For 15 crystals of four elements we have calculated the density, Young's modulus and volume per atom with PBE, using Quantum ESPRESSO, and the results are collected in the following table. One column stands apart: the mean atomic mass is fixed by the formula and is not a result of the calculations.

```
crystal	structure	mean atomic mass (u)	density (g/cm³)	Young's modulus (GPa)	volume per atom (Å³)
AlGaAg2O4	P-3m1	47.06	6.539	142	11.9
SrCa2SbN	P4/mmm	60.71	4.059	105	24.8
ScAl2InN4	Pm	33.72	4.344	191	12.9
SrLi4Se2Br2	P4/mmm	48.13	3.066	28	26.1
NaLiLa2Se4	P4/mmm	77.95	4.702	68	27.5
CaTi2PbO6	Pmm2	43.90	5.365	100	13.6
Ca2WMoO8	I-4	40.66	5.028	87	13.4
K2AlAgCl6	Fm-3m	42.57	2.710	25	26.1
Cd4PTe2Br	Pmm2	101.96	4.971	25	34.1
AlGaIn2N4	Pm	47.80	5.887	185	13.5
AlGaIn2As4	Pmm2	78.25	4.915	78	26.4
CdHgSeS	Pmm2	106.01	6.230	41	28.3
Ca2NbAlO6	P4/mmm	29.60	4.154	246	11.8
K4Ag2AsP	Amm2	59.75	3.317	27	29.9
CsTlIBr	P4/mmm	136.02	4.566	13	49.5
```

On the whole, the volume per atom is smaller where the Young's modulus is higher. This is a tendency, not a strict law. One departure from the rule is found in CdHgSeS, whose Young's modulus of 41 GPa is higher than the 25 GPa of K2AlAgCl6, while its volume per atom of 28.3 Å³ is larger than the 26.1 Å³ of K2AlAgCl6. Taking the 6 crystals that contain aluminium on their own, we find a mean Young's modulus of 144 GPa. For the remaining crystals the mean is 55 GPa. Of all the crystals in the table, Ca2NbAlO6 has the highest Young's modulus, 246 GPa, and CsTlIBr the lowest, 13 GPa.

Whether all of these crystals can be made is not something a calculation of this kind can show, and some are known only on paper.